Here are 12 crystals of space group R3m, each with its formation energy, maximum zone-centre phonon frequency without LO shift and volume per atom as calculated with PET-OMat-S in UPET.

```
crystal      formation energy (eV/atom)  max. phonon at Γ, no LO shift (cm⁻¹)  volume per atom (Å³)
Si4Ge                             0.014                                490.66                20.985
GaInP2                           -0.293                                338.84                23.645
V2NiPdSi2                        -0.037                                330.71                15.068
Na2MoBr3Cl3                      -1.235                                307.63                31.071
K2MoBr3Cl3                       -1.410                                304.98                31.030
Cd2SeS                           -0.628                                246.44                27.976
Ni3Cu3Sn2                        -0.052                                210.70                13.605
BaNiIr2                          -0.127                                196.42                22.961
VCrCd2Pt2                         0.176                                190.56                19.091
CrCd2FePt2                        0.238                                189.68                20.586
Hg7Te5Se2                        -0.161                                150.55                35.181
Hg2BiCl                          -0.187                                122.04                38.791
```

Crystals with a higher formation energy tend to have a smaller volume per atom. Compare CrCd2FePt2 and Ni3Cu3Sn2. The formation energy is 0.238 eV/atom for CrCd2FePt2 and -0.052 eV/atom for Ni3Cu3Sn2, so CrCd2FePt2 has the higher formation energy. Still, its volume per atom of 20.586 Å³ is larger than the 13.605 Å³ of Ni3Cu3Sn2.

Another exception is Hg7Te5Se2 compared with Cd2SeS. Its formation energy is higher, -0.161 eV/atom against -0.628 eV/atom. Its volume per atom, at 35.181 Å³, is nonetheless larger than that of Cd2SeS, at 27.976 Å³. Crystals that contain chlorine (3 of them) average 33.631 Å³ in volume per atom, against 22.122 Å³ for the remainder.